## Films that contain oxygen: ionisation energy, surface energy, band gap and electron affinity

The table below gives calculated values of the ionisation energy, surface energy, band gap and electron affinity for 12 films that contain oxygen. All calculations used PBEsol as implemented in VASP.

```
crystal	crystal structure	film	ionisation energy (eV)	surface energy (J/m²)	band gap (eV)	electron affinity (eV)
SrCa4O5(010)	C2/m	5.1 Å	3.241	1.63	1.50	1.741
ZnO(001)	rock salt	17.1 Å	5.162	0.75	0.76	4.398
AgAsO2(001)	C2	18.9 Å	5.181	0.32	2.24	2.944
Sr2SnO4(110)	Cmce	13.0 Å	5.317	1.16	2.38	2.939
BaTa2O6(100)	Pbam	9.1 Å	5.861	0.82	2.74	3.116
ScInO3(100)	C2/m	5.7 Å	6.154	0.98	1.95	4.201
NaNO2(010)	Imm2	13.5 Å	6.255	0.35	1.89	4.363
ZrO2(010)	Pnma	8.0 Å	7.264	0.61	4.60	2.668
Al2SiGeO7(010)	Cm	7.9 Å	7.415	1.68	2.86	4.550
ZrSiO4(001)	I4_1/a	5.2 Å	7.420	1.07	4.19	3.228
ZrTiO4(110)	Pmc2_1	7.1 Å	7.522	0.43	3.49	4.031
TiO2(001)	P2_1/c	7.4 Å	7.725	0.88	2.88	4.844
```

Comparing the surface energy with the ionisation energy across the table reveals no clear trend. The surface energy ranges from 0.32 J/m² for AgAsO2(001) to 1.68 J/m² for Al2SiGeO7(010).